This table collects calculated minimum direct gaps for 9 crystals of space group I4/mmm, obtained with PBEsol in GPAW. The crystal structures had been relaxed with PBE before these calculations. The mean atomic mass is taken from the formula, so it is not an output of the calculations.

| crystal | mean atomic mass (u) | minimum direct gap (eV) |
|---|---|---|
| Li2MgNb2O7 | 28 | 2.013 |
| Ca4Sb2O | 60 | 1.181 |
| BaCu2Se2 | 84 | 0.353 |
| Na2HgO2 | 56 | 1.804 |
| MgC2 | 16 | 3.607 |
| Sr4Sb2O | 87 | 1.108 |
| Ba4Sb2O | 116 | 0.584 |
| Mg2SiO4 | 20 | 4.120 |
| Cd2SiO4 | 45 | 1.555 |

The largest minimum direct gap belongs to Mg2SiO4, at 4.120 eV, while BaCu2Se2 has the smallest, at 0.353 eV. Crystals with a larger minimum direct gap mostly have a lower mean atomic mass.

The tendency does not hold for Na2HgO2 and Cd2SiO4. Although the minimum direct gap of Na2HgO2 is larger (1.804 eV against 1.555 eV), its mean atomic mass is higher (56 u against 45 u). The series Ca4Sb2O 1.181 eV, Sr4Sb2O 1.108 eV, Ba4Sb2O 0.584 eV differs in only one element, taken further down the same group each time, and the minimum direct gap decreases throughout.